The table below holds the defect formation energy, maximum shift of a host atom and outward shift of the neighbours of 8 point defects in crystals that contain selenium, obtained from PBE+D3(BJ) calculations performed in VASP 6.6.1.

| crystal | crystal structure | defect | defect formation energy (eV) | max. shift of a host atom (Å) | mean outward shift of neighbours (Å) |
|---|---|---|---|---|---|
| TiSn2Se3S3 | P3m1 | Se vacancy (site 3 of 3), cell of 35 atoms | 1.3 | 0.70 | -0.036 |
| WMo3Se4S4 | P3m1 | Se vacancy (site 1 of 4), cell of 35 atoms | 2.8 | 0.03 | -0.032 |
| WMoSe2S2 | P3m1 | Se vacancy (site 4 of 4), cell of 35 atoms | 2.8 | 0.04 | -0.029 |
| ZrHf2SeS5 | P3m1 | Se vacancy, cell of 35 atoms | 3.7 | 0.04 | 0.043 |
| HfPtSnSe6 | P3m1 | Se vacancy (site 4 of 6), cell of 35 atoms | 3.9 | 0.07 | 0.068 |
| Hf3SeS5 | Cm | Hf vacancy (next to 5 S and 1 Se), cell of 26 atoms | 7.9 | 0.63 | 0.071 |
| VWSe2S2 | P3m1 | S-on-V antisite, cell of 24 atoms | 4.3 | 0.18 | 0.112 |
| ZrSnSe4 | P-3m1 | Se vacancy (site 2 of 4), cell of 35 atoms | 3.1 | 0.36 | 0.331 |

At the extremes of outward shift of the neighbours lie the Se vacancy in ZrSnSe4, with 0.331 Å, and the Se vacancy in TiSn2Se3S3, with -0.036 Å. A larger outward shift of the neighbours mostly goes with a higher defect formation energy. The Se vacancy in ZrSnSe4 departs from this trend: its outward shift of the neighbours of 0.331 Å exceeds the 0.068 Å of the Se vacancy in HfPtSnSe6, yet its defect formation energy of 3.1 eV is lower than the 3.9 eV of the Se vacancy in HfPtSnSe6. Each defect is neutral. The reference for exchanged atoms is the corresponding pure element.